Formation energy, density and volume per atom for a set of crystals that contain tin

This table contains 13 crystals that contain tin and their formation energy, density and volume per atom, each calculated with r2SCAN in the unnamed code.

```json
[
  {"crystal": "GeSnTe2", "structure": "Cm", "formation energy (eV/atom)": -0.136, "density (g/cm³)": 6.072, "volume per atom (Å³)": 30.53},
  {"crystal": "CaLiSn", "structure": "P-6m2", "formation energy (eV/atom)": -0.642, "density (g/cm³)": 3.664, "volume per atom (Å³)": 25.04},
  {"crystal": "Ga4Sn3Pb", "structure": "I-42m", "formation energy (eV/atom)": 0.167, "density (g/cm³)": 7.349, "volume per atom (Å³)": 23.79},
  {"crystal": "Cd2SnPbS4", "structure": "Cmmm", "formation energy (eV/atom)": -0.593, "density (g/cm³)": 6.166, "volume per atom (Å³)": 22.86},
  {"crystal": "Au5PdSn6", "structure": "P-3m1", "formation energy (eV/atom)": -0.196, "density (g/cm³)": 11.140, "volume per atom (Å³)": 22.40},
  {"crystal": "GeSn2C", "structure": "R3m", "formation energy (eV/atom)": 0.645, "density (g/cm³)": 6.045, "volume per atom (Å³)": 22.12},
  {"crystal": "InAg2Sn", "structure": "P2/m", "formation energy (eV/atom)": 0.074, "density (g/cm³)": 8.731, "volume per atom (Å³)": 21.36},
  {"crystal": "CaCu2Sn2", "structure": "Cmcm", "formation energy (eV/atom)": -0.302, "density (g/cm³)": 6.293, "volume per atom (Å³)": 21.35},
  {"crystal": "Si3Sn", "structure": "C2", "formation energy (eV/atom)": 0.281, "density (g/cm³)": 3.963, "volume per atom (Å³)": 21.26},
  {"crystal": "Si12Sn3C", "structure": "I-4m2", "formation energy (eV/atom)": 0.280, "density (g/cm³)": 3.461, "volume per atom (Å³)": 21.14},
  {"crystal": "Ba2SnPbO6", "structure": "I4/m", "formation energy (eV/atom)": -2.183, "density (g/cm³)": 7.751, "volume per atom (Å³)": 14.92},
  {"crystal": "Sr2SnPbO6", "structure": "P4/mmm", "formation energy (eV/atom)": -2.123, "density (g/cm³)": 6.960, "volume per atom (Å³)": 14.25},
  {"crystal": "SiSnC2", "structure": "Cm", "formation energy (eV/atom)": 0.215, "density (g/cm³)": 5.502, "volume per atom (Å³)": 12.89}
]
```

The largest volume per atom in the table belongs to GeSnTe2, at 30.53 Å³. The smallest volume per atom belongs to SiSnC2, at 12.89 Å³. Within this set, the density does not follow the volume per atom in any clear way. Density is the ratio of mean atomic mass to volume per atom. If these are given in u and Å³, the factor 1.6605 converts the ratio to g/cm³. Au5PdSn6 and GeSn2C have nearly the same volume per atom (22.40 Å³ and 22.12 Å³), but their density differs clearly: 11.140 g/cm³ against 6.045 g/cm³.